For 14 crystals of space group P3m1 the elastic constant C12 and Debye temperature were computed with PET-OMAD-S, using UPET, and the results are listed below.

```
crystal      C12 (GPa)  elastic Debye temperature (K)
TiW3C2N2        179.41                            589
TiNbCN          173.14                            681
HfNb2CN2        139.58                            557
Zr2TaC2N        131.84                            582
Y3AlN4          127.04                            313
Zr2HfC2N        120.20                            600
AlGa3In2N6      110.03                            508
ZrTa3Al2C2       84.25                            446
AlGa3P4          54.61                            417
Y3Sc2InP6        52.19                            383
In6As5P          37.26                            241
Ga5InSbAs5       36.49                            274
Ga2BSb3          35.72                            265
Al2GaIn3Sb6      29.27                            218
```

If you compare Debye temperatures and elastic constants C12, the crystals with the higher Debye temperatures mostly also have the higher elastic constants C12. Zr2HfC2N goes against this. Its Debye temperature is higher than that of HfNb2CN2 (600 K against 557 K), yet its elastic constant C12 is lower (120.20 GPa against 139.58 GPa). Y3AlN4 and ZrTa3Al2C2 break the pattern as well. Although ZrTa3Al2C2 has the higher Debye temperature (446 K, compared with 313 K for Y3AlN4), its elastic constant C12 of 84.25 GPa is lower than the 127.04 GPa of Y3AlN4. If you take only the 6 crystals that contain carbon, their mean Debye temperature is 576 K. For the others it is 327 K.